**Crystals of space group C2 and their calculated density and volume per atom**

Below are the density and volume per atom of 10 crystals of space group C2. They were calculated with PET-OMat-S. The program was UPET. The formula of each crystal gives its mean atomic mass. No calculation is involved in that value.

```json
[
  {"crystal": "ZrTi2VSi6Ge2", "density (g/cm³)": 5.1, "volume per atom (Å³)": 14.9, "mean atomic mass (u)": 46},
  {"crystal": "Zr2HfCN2", "density (g/cm³)": 9.0, "volume per atom (Å³)": 12.3, "mean atomic mass (u)": 67},
  {"crystal": "Mg5Al3", "density (g/cm³)": 2.1, "volume per atom (Å³)": 20.3, "mean atomic mass (u)": 25},
  {"crystal": "Ga2Ag2TeS3", "density (g/cm³)": 5.0, "volume per atom (Å³)": 24.3, "mean atomic mass (u)": 72},
  {"crystal": "ZrTi2NbSi6Ge2", "density (g/cm³)": 5.3, "volume per atom (Å³)": 15.5, "mean atomic mass (u)": 49},
  {"crystal": "TiWSi2Ge2", "density (g/cm³)": 8.1, "volume per atom (Å³)": 14.8, "mean atomic mass (u)": 72},
  {"crystal": "ZrTi2TaSi6Ge2", "density (g/cm³)": 6.1, "volume per atom (Å³)": 15.4, "mean atomic mass (u)": 57},
  {"crystal": "CsRbGa2S4", "density (g/cm³)": 3.2, "volume per atom (Å³)": 31.8, "mean atomic mass (u)": 61},
  {"crystal": "Ge7Sn5", "density (g/cm³)": 5.9, "volume per atom (Å³)": 25.8, "mean atomic mass (u)": 92},
  {"crystal": "V4Pd5Pt3", "density (g/cm³)": 12.6, "volume per atom (Å³)": 14.5, "mean atomic mass (u)": 110}
]
```

The table shows a tendency. The volume per atom mostly falls as the density grows. Compare Ge7Sn5 with ZrTi2VSi6Ge2. The density is higher for Ge7Sn5 (5.9 g/cm³ against 5.1 g/cm³). The volume per atom is larger for Ge7Sn5 (25.8 Å³ against 14.9 Å³). This runs against the tendency. Why is Ge7Sn5 the denser crystal? Its atoms take up more room than those of ZrTi2VSi6Ge2. But they are also heavier, with a mean mass of 92 u against 46 u. Density equals mean atomic mass over volume per atom. The larger mass outweighs the larger volume. Going down the group in ZrTi2VSi6Ge2 14.9 Å³, ZrTi2NbSi6Ge2 15.5 Å³, ZrTi2TaSi6Ge2 15.4 Å³, the volume per atom neither rises nor falls all the way. The volume per atom ranges from 12.3 Å³ for Zr2HfCN2 to 31.8 Å³ for CsRbGa2S4. The mean volume per atom is 14.5 Å³ for the 4 crystals that contain zirconium. It is 21.9 Å³ for all other crystals.